### Crystals of two elements: calculated effective hole mass, density and effective electron mass

Calculations with PW91 in GPAW have given us the effective hole mass, density and effective electron mass of 7 crystals of two elements, which are set out in the table below.

```
crystal    structure  hole mass (mₑ)  density (g/cm³)  electron mass (mₑ)
Mg3As2         Pn-3m           0.504              3.1                 0.1
MgO         wurtzite           1.032              2.8                 0.3
ZnS      zinc blende           0.363              4.0                 0.2
MgTe        wurtzite           0.460              3.7                 0.2
Si2Ge           P3m1           0.163              3.3                 0.3
MgSe        wurtzite           0.507              3.2                 0.2
CaSe       rock salt           0.406              3.7                 0.4
```

- The table suggests that a higher density goes, more often than not, with a smaller effective hole mass.
- Against this trend, MgTe combines a higher density than Si2Ge (3.7 g/cm³ versus 3.3 g/cm³) with an effective hole mass that is larger (0.460 mₑ versus 0.163 mₑ).
- The mean density of the 4 crystals that contain magnesium is 3.2 g/cm³. The crystals that remain have a mean density of 3.7 g/cm³.